We computed density of states near the Fermi level, substitution energy and distance to the site's neighbours with rVV10 in the unnamed plane-wave code for 9 point defects in crystals that contain titanium, and the table gives the results.

```
crystal     crystal structure                      defect  DOS within 0.4 eV of the Fermi level (states/eV per atom)  substitution energy (eV)  mean distance to neighbours (Å)
TiSe2               CdI2 type  Au-doped, cell of 27 atoms                                                      0.454                       4.1                            2.695
TiTe2               CdI2 type  Al-doped, cell of 27 atoms                                                      0.532                       1.5                            2.812
Zr3TiTe7Se               P3m1  Bi-doped, cell of 36 atoms                                                      0.514                       1.4                            3.047
Ti2Te2C                I4/mmm  Sb-doped, cell of 25 atoms                                                      0.731                       0.8                            2.877
TiVSn2Se8                  Cm  As-doped, cell of 24 atoms                                                      0.444                       0.7                            2.649
Zr2TiWTe8                 P-1  Sc-doped, cell of 36 atoms                                                      0.564                      -0.5                            2.893
TiS2                CdI2 type  Hf-doped, cell of 27 atoms                                                      0.225                      -0.6                            2.534
ZrTiSe4                  P2/m  Cl-doped, cell of 24 atoms                                                      0.406                      -1.1                            2.716
TiNb2PtS8                P3m1  Zr-doped, cell of 48 atoms                                                      0.396                      -1.4                            2.569
```

As a rule, crystals with a larger distance to the site's neighbours here also have a higher density of states near the Fermi level, though not every pair follows it. Look at Bi-doped Zr3TiTe7Se and Sb-doped Ti2Te2C to see that the rule is not strict: Bi-doped Zr3TiTe7Se has a larger distance to the site's neighbours (3.047 Å against 2.877 Å), but a lower density of states near the Fermi level (0.514 states/eV per atom against 0.731 states/eV per atom). Of all entries, Sb-doped Ti2Te2C has the highest density of states near the Fermi level, at 0.731 states/eV per atom, and Hf-doped TiS2 the lowest, at 0.225 states/eV per atom. All defects here are neutral. Their energies refer to atoms exchanged with the pure elements.